Calculations with PBE, carried out in CP2K, provided the net spin moment per atom, Fermi velocity and formation energy of the 10 crystals that contain iron given in the table.

<table>
<tr><th>crystal</th><th>net moment per atom (μB)</th><th>mean Fermi velocity (×10⁵ m/s)</th><th>formation energy (eV/atom)</th></tr>
<tr><td>FeCoSiGe (P4mm)</td><td>0.0</td><td>2.51</td><td>-0.10</td></tr>
<tr><td>FeNiPtRe (Pmmm)</td><td>0.6</td><td>2.73</td><td>0.06</td></tr>
<tr><td>FeGe (NiAs type)</td><td>0.9</td><td>3.64</td><td>0.02</td></tr>
<tr><td>FeRu2Si (Heusler)</td><td>1.0</td><td>3.50</td><td>-0.36</td></tr>
<tr><td>InFeCo2 (P4/mmm)</td><td>1.3</td><td>4.32</td><td>0.06</td></tr>
<tr><td>FeAg (R-3m)</td><td>1.4</td><td>3.96</td><td>0.38</td></tr>
<tr><td>FePd (WC type)</td><td>1.6</td><td>3.25</td><td>0.00</td></tr>
<tr><td>Fe2NiPt (I4/mmm)</td><td>1.7</td><td>4.47</td><td>-0.20</td></tr>
<tr><td>Fe2PdPt (P4/mmm)</td><td>1.7</td><td>4.08</td><td>-0.19</td></tr>
<tr><td>Fe3Co (P4/mmm)</td><td>2.4</td><td>3.82</td><td>-0.07</td></tr>
</table>

In general, a larger net spin moment per atom is accompanied by a higher Fermi velocity. This trend is not followed by Fe3Co and InFeCo2. For Fe3Co, the net spin moment per atom is 2.4 μB and the Fermi velocity is 3.82 ×10⁵ m/s, while for InFeCo2 they are 1.3 μB and 4.32 ×10⁵ m/s. Thus the net spin moment per atom of Fe3Co is larger, but its Fermi velocity is lower. The tendency is also not followed by FePd and FeGe. A larger net spin moment per atom is computed for FePd (1.6 μB) than for FeGe (0.9 μB), whereas the Fermi velocity of FePd, 3.25 ×10⁵ m/s, is lower than that of FeGe, 3.64 ×10⁵ m/s. With 2.4 μB, Fe3Co has the largest net spin moment per atom of all crystals in the table, whereas the net spin moment per atom of FeCoSiGe is smallest, at 0.0 μB.